The volume per atom, formation energy and density of crystals of two elements

In this table you will find 8 crystals of two elements. I computed their volume per atom, formation energy and density with rev-vdW-DF2, running VASP 6.6.1. Unlike the other values, the mean atomic mass follows from the chemical formula and not from the calculations.

```
crystal	structure	mean atomic mass (u)	volume per atom (Å³)	formation energy (eV/atom)	density (g/cm³)
MnGe	P2_13	63.78	13.31	-0.13	7.956
SiTe	Cmc2_1	77.84	28.23	0.03	4.580
Nb4Se3	R-3m	86.93	18.39	-0.27	7.852
PdSe2	CdI2 type	88.12	19.88	-0.30	7.359
CdSe	Cmcm	95.69	25.20	-0.38	6.306
SnSe	zinc blende	98.84	38.11	-0.16	4.306
PbO	rock salt	111.60	17.84	-1.10	10.389
IrTe2	CdI2 type	149.14	24.62	-0.23	10.060
```

As a rough rule, the larger the volume per atom, the lower the density, with some exceptions. I would point to IrTe2 and Nb4Se3 as a case that goes against this. Although IrTe2 has the larger volume per atom (24.62 Å³, compared with 18.39 Å³), its density (10.060 g/cm³) is higher than that of Nb4Se3 (7.852 g/cm³). For IrTe2 the volume per atom is larger than for Nb4Se3, yet the density is higher. I attribute this to the heavier atoms of IrTe2: 149.14 u on average, compared with 86.93 u. Of the crystals in the table, SnSe has the largest volume per atom (38.11 Å³) and MnGe the smallest (13.31 Å³).